The table contains 10 crystals of space group R-3 that contain sulfur. For each crystal it shows the transverse speed of sound, lattice parameter a and elastic constant C44, calculated with MACE-MPA-0 in MACE 0.3.16.

| crystal | transverse speed of sound (km/s) | a (Å) | C44 (GPa) |
|---|---|---|---|
| MgNi4S6 | 2.5 | 5.99 | 25.6 |
| GaInS3 | 2.2 | 6.41 | 15.7 |
| CdSnS3 | 1.8 | 6.58 | 8.0 |
| AlGaS3 | 2.5 | 6.16 | 16.3 |
| Mg3FeS8 | 3.7 | 8.41 | 43.1 |
| FeNi3S8 | 3.7 | 7.84 | 66.1 |
| MgGeS3 | 2.7 | 6.23 | 18.4 |
| LaCu3S3 | 2.4 | 6.82 | 26.4 |
| InCu3S3 | 2.1 | 6.64 | 23.1 |
| Cr3FeS8 | 4.1 | 7.99 | 80.2 |

Of all crystals in the table, Cr3FeS8 has the highest elastic constant C44 and CdSnS3 the lowest. In general, the transverse speed of sound is higher where the elastic constant C44 is higher, although there are exceptions. Compare LaCu3S3 and MgGeS3. LaCu3S3 has the higher elastic constant C44, 26.4 GPa against 18.4 GPa. Its transverse speed of sound, however, is lower: 2.4 km/s against 2.7 km/s. The mean elastic constant C44 is 63.1 GPa for the 3 crystals that contain iron and 19.1 GPa for the crystals that do not.